# A table of distance to the site's neighbours and change in volume per atom for point defects in crystals that contain oxygen

What we had here were 13 point defects in crystals that contain oxygen, and for each of them we calculated the distance to the site's neighbours and change in volume per atom with PET-OMAD-S, using UPET 0.3.1.

| crystal | crystal structure | defect | mean distance to neighbours (Å) | change in volume (%) |
|---|---|---|---|---|
| GaIn3O6 | R3 | Ge-doped, cell of 40 atoms | 1.9477 | −0.06 |
| HfGeO4 | Cmmm | 12.5% F, −0.8% biaxial strain in the (010) plane | 2.1269 | −0.20 |
| CdO | rock salt | 25% In | 2.3644 | 2.01 |
| ZrHfNb2O8 | P-4m2 | 6.25% H | 2.0885 | −1.14 |
| Zr3O | P6_322 | W-doped, cell of 24 atoms | 2.1475 | −1.74 |
| ZnO | R3m | 6.67% In | 2.1001 | 2.66 |
| HfO2 | P4_2/nmc | 6.25% Si, +3% biaxial strain in the (001) plane | 1.6777 | −0.42 |
| ZrHfCO | R3m | N-doped, cell of 28 atoms | 2.3057 | −0.17 |
| WO3 | P4/nmm | 25% Ta | 1.9371 | 1.77 |
| LaYAl2O6 | Imm2 | Sc-doped, cell of 40 atoms | 2.5751 | −1.80 |
| ReO3 | ReO3 type | 11.1% Ta | 1.9473 | 1.35 |
| TiCd2SnO6 | R3 | Sb-doped, cell of 40 atoms | 2.2959 | 0.68 |
| LaScAlBiO6 | R3 | Sn-doped, cell of 40 atoms | 2.0690 | 2.93 |

The distances to the site's neighbours and changes in volume per atom in the table did not line up in any clear way. Averaged over the 3 crystals that contain zirconium, the change in volume per atom came to −1.02 %, and over the rest to 0.89 %.

Looking down the change in volume per atom column, Sn-doped LaScAlBiO6 came out on top with 2.93 %, while Sc-doped LaYAl2O6 was at the other end with −1.80 %. With almost equal distances to the site's neighbours (2.1269 Å for HfGeO4 with 12.5% F, 2.1001 Å for ZnO with 6.67% In), the two still differed clearly in change in volume per atom, −0.20 % against 2.66 %.